Computed maximum shift of a host atom, outward shift of the neighbours and defect formation energy of selected point defects in crystals that contain manganese

The table below lists the maximum shift of a host atom, outward shift of the neighbours and defect formation energy of 9 point defects in crystals that contain manganese, calculated with PBE in the unnamed code.

| crystal | crystal structure | defect | max. shift of a host atom (Å) | mean outward shift of neighbours (Å) | defect formation energy (eV) |
|---|---|---|---|---|---|
| K2MnPI | Ima2 | P-on-Mn antisite, cell of 30 atoms | 0.6 | −0.18 | −0.260 |
| MnFeNi | I4mm | Ni-on-Mn antisite, cell of 54 atoms | 0.1 | −0.01 | −0.250 |
| MnFe2Co6Si3 | I4/mmm | Co vacancy (next to 4 Fe and 4 Si), cell of 23 atoms | 0.1 | −0.08 | 0.824 |
| MnS | R-3m | Mn vacancy, cell of 27 atoms | 0.2 | 0.14 | 0.955 |
| MnCoNi6 | P4/mmm | Mn vacancy, cell of 31 atoms | 0.1 | −0.04 | 1.833 |
| MnZnO2 | P1 | Zn vacancy (site 2 of 2), cell of 31 atoms | 0.4 | 0.35 | 1.907 |
| Mn3P2 | C2/m | P vacancy (7-fold site), cell of 29 atoms | 0.2 | −0.03 | 2.685 |
| NaMnO2 | P2/c | Mn vacancy, cell of 31 atoms | 0.7 | 0.17 | 3.748 |
| V2MnFeO7 | C2 | O vacancy (site 2 of 4), cell of 32 atoms | 0.4 | 0.24 | 4.252 |

The O vacancy in V2MnFeO7 shows the highest defect formation energy in the table (4.252 eV), while the lowest belongs to the P-on-Mn antisite in K2MnPI (−0.260 eV). Crystals with a higher defect formation energy mostly also have a larger outward shift of the neighbours.

The Mn vacancy in MnCoNi6 goes against this trend. Its defect formation energy is higher than that of the Ni-on-Mn antisite in MnFeNi, 1.833 eV against −0.250 eV. Yet its outward shift of the neighbours is smaller, −0.04 Å against −0.01 Å. The 3 crystals that contain oxygen have a mean defect formation energy of 3.302 eV, and the others one of 0.965 eV.